Below are formation energy, Young's modulus and elastic constant C12 of 10 crystals that contain copper. All values come from PBEsol calculations run in the unnamed plane-wave code.

| crystal | formation energy (eV/atom) | Young's modulus (GPa) | C12 (GPa) |
|---|---|---|---|
| CoNiCu (P3m1) | 0.058 | 242.71 | 148.91 |
| Zr3Al3NiCu2 (P-62m) | -0.545 | 193.18 | 84.34 |
| Cu3AgPt2 (P3m1) | -0.059 | 190.82 | 147.34 |
| NbAlCu2 (P4/mmm) | -0.136 | 166.11 | 148.85 |
| AlInCu2O4 (P-3m1) | -1.535 | 133.14 | 85.96 |
| InCuO2 (R-3m) | -1.155 | 101.84 | 77.74 |
| CuAuSn2 (P-6m2) | -0.147 | 81.82 | 88.54 |
| GaCuC2O6 (R-3) | -1.316 | 71.71 | 98.36 |
| ZrZnCu2Se4 (I-4) | -0.588 | 37.17 | 62.90 |
| CuAgCl2 (P3m1) | -0.400 | 16.45 | 37.18 |

- The elastic constant C12 is highest for CoNiCu and lowest for CuAgCl2, at 148.91 GPa and 37.18 GPa.
- In most cases a higher elastic constant C12 comes with a higher Young's modulus.
- GaCuC2O6 and Zr3Al3NiCu2 run against this: GaCuC2O6 has the higher elastic constant C12 (98.36 GPa against 84.34 GPa), yet its Young's modulus is lower, 71.71 GPa against 193.18 GPa.